### Elastic constant C12, mean nearest-neighbour distance and Drude plasma energy for a set of crystals of space group Pm-3m

This entry covers 13 crystals of space group Pm-3m. Their elastic constant C12, mean nearest-neighbour distance and Drude plasma energy were calculated with PBEsol, using the unnamed plane-wave code.

```
crystal  C12 (GPa)  mean nearest-neighbour distance (Å)  Drude plasma energy (eV)
Ta3AlC      202.97                                2.301                      4.09
Sc3AgN       95.14                                2.372                      2.27
YSc3N        74.95                                2.478                      4.06
Ti3AlC       71.94                                2.242                      3.12
Sc3GaO       59.35                                2.329                      3.69
Y3InO        54.22                                2.555                      3.91
Sc3ZnO       52.61                                2.334                      3.05
La3InO       42.99                                2.714                      3.93
La3GaO       40.12                                2.675                      4.18
Ca3GeN       36.29                                2.575                      2.86
La3AlN       34.32                                2.722                      3.78
Ba3ZnO       25.49                                2.907                      3.69
Ti3AlGe       9.16                                2.504                      2.35
```

No clear link between elastic constant C12 and Drude plasma energy appears here.